Table of Young's modulus, maximum atomic spin moment and bulk modulus for crystals that contain vanadium

I ran PBEsol calculations in the unnamed code for 19 crystals that contain vanadium, and the table collects their Young's modulus, maximum atomic spin moment and bulk modulus.

| crystal | Young's modulus (GPa) | max. spin moment of an atom (μB) | bulk modulus (GPa) |
|---|---|---|---|
| VCrB4 (Pmma) | 511.1 | 0.91 | 280 |
| Hf3VN4 (Pmmm) | 402.1 | 0.98 | 267 |
| ZrVN2 (P-3m1) | 411.5 | 0.13 | 267 |
| V2CrRh5 (Amm2) | 339.0 | 1.70 | 257 |
| Zr2VN3 (I4/mmm) | 358.5 | 0.92 | 249 |
| TiVO4 (Pnc2) | 239.6 | 0.78 | 232 |
| NbVO4 (I4_1md) | 271.3 | 1.29 | 228 |
| Ti3VO8 (Cm) | 172.9 | 0.66 | 195 |
| VAu2 (Immm) | 134.0 | 1.55 | 171 |
| VAu3 (P4/mmm) | 121.5 | 1.42 | 168 |
| MgVO2 (C2/m) | 268.8 | 1.95 | 164 |
| Ca3VO4 (Pm-3m) | 216.5 | 2.17 | 130 |
| V2Zn5Pt (C222) | 87.4 | 1.21 | 129 |
| Li2VAlO4 (Pmmn) | 139.3 | 1.38 | 121 |
| V2AgSb3 (P-4m2) | 150.5 | 0.95 | 110 |
| NbVO4 (Pmn2_1) | 118.1 | 1.40 | 93 |
| HfVS4 (P2_1/m) | 107.6 | 0.93 | 86 |
| VTl2CS (P-6m2) | 69.0 | 0.70 | 80 |
| KV2O5 (Pmmn) | 71.6 | 0.36 | 43 |

Maximum atomic spin moment ranges from 0.13 μB for ZrVN2 up to 2.17 μB for Ca3VO4. Maximum atomic spin moment does not follow bulk modulus in any obvious way in these data. The 3 crystals that contain nitrogen have a mean maximum atomic spin moment of 0.68 μB. The others average 1.21 μB.